Calculated values of band gap and volume per atom for crystals that contain strontium

The following table reports calculated band gap and volume per atom for 13 crystals that contain strontium, obtained with r2SCAN in the unnamed plane-wave code. The mean atomic mass is included for reference and is fixed by the formula, independent of the calculations. These results do not indicate whether each crystal can be prepared, and some of the structures exist only on paper.

| crystal | structure | mean atomic mass (u) | band gap (eV) | volume per atom (Å³) |
|---|---|---|---|---|
| Sr2As | I4/mmm | 83.4 | 0.00 | 32.7 |
| Sr2Au2AsP | P-6m2 | 112.5 | 0.00 | 24.0 |
| SrGa2Ir3 | P6/mmm | 134.0 | 0.00 | 17.7 |
| SrLaNb2O6 | I-42m | 50.8 | 0.00 | 13.2 |
| Sr2NbSnO6 | P4/mmm | 48.3 | 0.00 | 13.4 |
| SrCa5Li3Pt3 | Cm | 74.5 | 0.00 | 28.5 |
| SrCuN | P6_3/mmc | 55.1 | 0.00 | 15.1 |
| BaSrCuO3 | Pmmm | 56.1 | 0.00 | 15.8 |
| SrCdOsO4 | I4mm | 64.9 | 0.00 | 13.2 |
| SrPbO2 | P4/mmm | 81.7 | 0.52 | 17.4 |
| Ba2Sr2CaO5 | Cm | 57.0 | 2.90 | 18.2 |
| Sr2NbBiO6 | Amm2 | 57.3 | 3.66 | 23.0 |
| SrSc2ZrO6 | R32 | 36.5 | 3.69 | 12.7 |

Among the crystals considered, Sr2As has the largest volume per atom (32.7 Å³), whereas SrSc2ZrO6 has the smallest volume per atom (12.7 Å³). The volume per atom and the mean atomic mass are positively correlated: where the volume per atom is larger, the mean atomic mass is usually higher too. This trend is not without exceptions. SrCa5Li3Pt3 has a larger volume per atom than SrGa2Ir3 (28.5 Å³ against 17.7 Å³), yet its mean atomic mass is lower (74.5 u against 134.0 u). Although the volume per atom is almost identical for SrGa2Ir3 (17.7 Å³) and SrPbO2 (17.4 Å³), the mean atomic mass differs markedly, at 134.0 u and 81.7 u, respectively. The 8 crystals that contain oxygen have a mean volume per atom of 15.9 Å³, compared with 23.6 Å³ for the remaining crystals.